We calculate the mean nearest-neighbour distance and band gap of 11 sheets that contain hafnium with rev-vdW-DF2, using Quantum ESPRESSO 7.5, and collect the values in the table below.

| crystal | form | mean nearest-neighbour distance (Å) | band gap (eV) |
|---|---|---|---|
| ZrHf4S10 | single layer | 2.546 | 1.15 |
| HfS2 | 2 layers | 2.569 | 0.74 |
| HfTe2 | single layer | 2.884 | 0.00 |
| ZrHf3Se8 | single layer | 2.679 | 0.53 |
| HfTeSe | 2 layers | 2.741 | 0.00 |
| Hf3TiS8 | single layer | 2.490 | 0.77 |
| Zr2Hf3S10 | single layer | 2.552 | 1.16 |
| Hf3Te2Se2S2 | 2 layers | 2.651 | 0.00 |
| HfWSe4 | single layer | 2.584 | 0.00 |
| HfSeS | single layer | 2.588 | 0.83 |
| HfSnTe2Se2 | 2 layers | 2.744 | 0.00 |

The mean nearest-neighbour distance hardly separates HfWSe4 (2.584 Å) from HfSeS (2.588 Å), yet their band gap does: 0.00 eV against 0.83 eV. The table shows a general tendency for the band gap to decrease as the mean nearest-neighbour distance increases, although not in every case.

ZrHf3Se8 and HfWSe4 go against this tendency: ZrHf3Se8 has the larger mean nearest-neighbour distance (2.679 Å against 2.584 Å), yet its band gap is larger (0.53 eV against 0.00 eV). Zr2Hf3S10 and Hf3TiS8 form a further exception: Zr2Hf3S10 has the larger mean nearest-neighbour distance (2.552 Å against 2.490 Å), yet its band gap of 1.16 eV is larger than the 0.77 eV of Hf3TiS8. Averaged over the 4 crystals that contain tellurium, the band gap is 0.00 eV, compared with 0.74 eV for the rest.